For 11 crystals that contain potassium, the table gives the volume per atom and band gap. The calculations used PBE as implemented in VASP 6.6.1.

```json
[
  {"crystal": "K4P3Br3 (Cm)", "volume per atom (Å³)": 42.393, "band gap (eV)": 1.89},
  {"crystal": "RbKSeBr6 (P4/nmm)", "volume per atom (Å³)": 34.739, "band gap (eV)": 1.71},
  {"crystal": "KZnSb (P-6m2)", "volume per atom (Å³)": 32.724, "band gap (eV)": 0.33},
  {"crystal": "K4P3 (Cmcm)", "volume per atom (Å³)": 30.983, "band gap (eV)": 0.00},
  {"crystal": "KTaSe3 (cubic perovskite)", "volume per atom (Å³)": 26.807, "band gap (eV)": 0.00},
  {"crystal": "KYAg8 (C2/m)", "volume per atom (Å³)": 22.819, "band gap (eV)": 0.00},
  {"crystal": "KTaO3 (Cmcm)", "volume per atom (Å³)": 20.591, "band gap (eV)": 4.09},
  {"crystal": "KNbF6 (P4_2/mcm)", "volume per atom (Å³)": 17.841, "band gap (eV)": 5.44},
  {"crystal": "KTaBi2O6 (P4mm)", "volume per atom (Å³)": 15.271, "band gap (eV)": 1.70},
  {"crystal": "KNbO3 (cubic perovskite)", "volume per atom (Å³)": 13.047, "band gap (eV)": 1.51},
  {"crystal": "K2FeCuH6 (P4/mmm)", "volume per atom (Å³)": 11.315, "band gap (eV)": 0.00}
]
```

The largest volume per atom in the table is that of K4P3Br3, 42.393 Å³. The smallest is that of K2FeCuH6, 11.315 Å³. We find no clear link between the band gap and the volume per atom here. The band gap of RbKSeBr6 (1.71 eV) is close to that of KTaBi2O6 (1.70 eV). The volume per atom, however, is 34.739 Å³ for RbKSeBr6 and 15.271 Å³ for KTaBi2O6.